Crystals that contain nickel compared by net spin moments per atom

Calculations with PW91, run in FLEUR MaX-R8.1, supplied the net spin moments per atom of the 9 crystals that contain nickel collected in the table below. The crystal structures used here had previously been brought to equilibrium with PBE. Unlike the other columns, the mean atomic mass needs no calculation of this kind, since it comes straight from the formula.

| crystal | structure | mean atomic mass (u) | net moment per atom (μB) |
|---|---|---|---|
| FeNiB | Fmmm | 42 | 0.623 |
| MnAl2Ni | P4/mmm | 42 | 0.535 |
| LiMnFeNi | Pmmm | 44 | 1.748 |
| Mn2CoNi | Pmmm | 57 | 0.004 |
| Mn3Co2Ni | P4/mmm | 57 | 2.136 |
| FeNi | R-3m | 57 | 1.601 |
| NiCu | C2/m | 61 | 0.104 |
| Fe2Ni9Pt | P-3m1 | 70 | 0.963 |
| Ni2PdPt | I4/mmm | 105 | 0.541 |

Mn2CoNi has the smallest net spin moment per atom in the table (0.004 μB), and Mn3Co2Ni the largest (2.136 μB). Knowing the net spin moment per atom of a crystal here says little about its mean atomic mass, as the two do not follow each other in any clear way. Close as MnAl2Ni and Ni2PdPt are in net spin moment per atom (0.535 μB and 0.541 μB), they stand well apart in mean atomic mass: 42 u for MnAl2Ni, 105 u for Ni2PdPt.